# Calculated gap between filled and empty levels and defect formation energy across point defects in crystals that contain sulfur

The values of gap between filled and empty levels and defect formation energy in the table come from PBE calculations in Quantum ESPRESSO 7.5 on 12 point defects in crystals that contain sulfur.

```
crystal       crystal structure                                                                defect  gap between filled and empty levels (eV)  defect formation energy (eV)
Cd2HgSeS2                  P3m1                                      H interstitial, cell of 25 atoms                                       0.0                          0.81
HfAg2WS6                     R3                                     Li interstitial, cell of 31 atoms                                       0.0                         −1.81
Ge4SnTe4S                   R3m                     Ge-on-Te antisite (site 1 of 4), cell of 30 atoms                                       0.0                          1.66
In2CS                       R3m                                           C vacancy, cell of 27 atoms                                       0.0                         −0.77
Cu6Hg3As4S12                 R3                      As-on-S antisite (site 4 of 4), cell of 25 atoms                                       0.0                          0.86
ReTeS                     F-43m                                          Re vacancy, cell of 23 atoms                                       0.0                          2.14
CaS                        R-3m  S vacancy, +1.2% biaxial strain in the (111) plane, cell of 31 atoms                                       0.3                          0.45
MnS                        R-3m                                      C interstitial, cell of 29 atoms                                       0.4                          3.23
In2CdS4                  spinel                                           S vacancy, cell of 27 atoms                                       0.6                          2.45
Mg4ZnS5                    C2/m                            S vacancy (next to 6 Mg), cell of 29 atoms                                       0.6                          4.03
Cd4HgS5                     R3m                             S vacancy (site 2 of 5), cell of 29 atoms                                       1.3                          1.26
CaSO4                     F-43m                                           S vacancy, cell of 23 atoms                                       2.2                         13.83
```

At 13.83 eV, the defect formation energy of the S vacancy in CaSO4 exceeds that of every other crystal here, and at −1.81 eV, the defect formation energy of the Li interstitial in HfAg2WS6 falls below all the rest. Crystals with a larger gap between filled and empty levels mostly have a higher defect formation energy as well. An exception is the S vacancy in CaS, whose gap between filled and empty levels of 0.3 eV is larger than that of the Ge-on-Te antisite in Ge4SnTe4S (0.0 eV), while its defect formation energy, 0.45 eV, is lower than that of the Ge-on-Te antisite in Ge4SnTe4S, 1.66 eV.

Each defect is neutral, and its energy counts atoms exchanged with the pure elements.